**Computed Young's modulus, elastic constant C44 and lattice parameter a for crystals of space group P-3m1 that contain oxygen**

Calculations with PBE in CP2K gave the Young's modulus, elastic constant C44 and lattice parameter a of 7 crystals of space group P-3m1 that contain oxygen, which are collected in the table below. Unlike the other columns, the mean atomic mass was taken from the formula rather than calculated.

```
crystal    Young's modulus (GPa)  C44 (GPa)   a (Å)  mean atomic mass (u)
La2O3                     100.57       57.2  3.9550                 65.16
Lu2O3                     109.69       80.0  3.5949                 79.59
LuGa2InO6                 193.08       94.4  3.4307                 52.52
ScGa2InO6                 200.33       93.9  3.3599                 39.52
ScInCu2O4                 108.13       18.5  3.3102                 43.86
GaInCu2O4                 108.76       23.2  3.2029                 46.95
ScGaCu2O4                 132.93       25.7  3.1403                 38.22
```

No crystal in the table exceeded ScGa2InO6 in Young's modulus (200.33 GPa), and none fell below La2O3 (100.57 GPa). On the whole, where the elastic constant C44 was higher, the Young's modulus was higher too. This tendency did not hold for La2O3 and GaInCu2O4. Although La2O3 had the higher elastic constant C44 (57.2 GPa against 23.2 GPa), its Young's modulus of 100.57 GPa was lower than the 108.76 GPa of GaInCu2O4. For the 4 crystals in the table that contain gallium, the Young's modulus averaged 158.78 GPa. The remaining crystals averaged 106.13 GPa. These calculations did not show whether all of the crystals could actually be made, and some of them existed only on paper.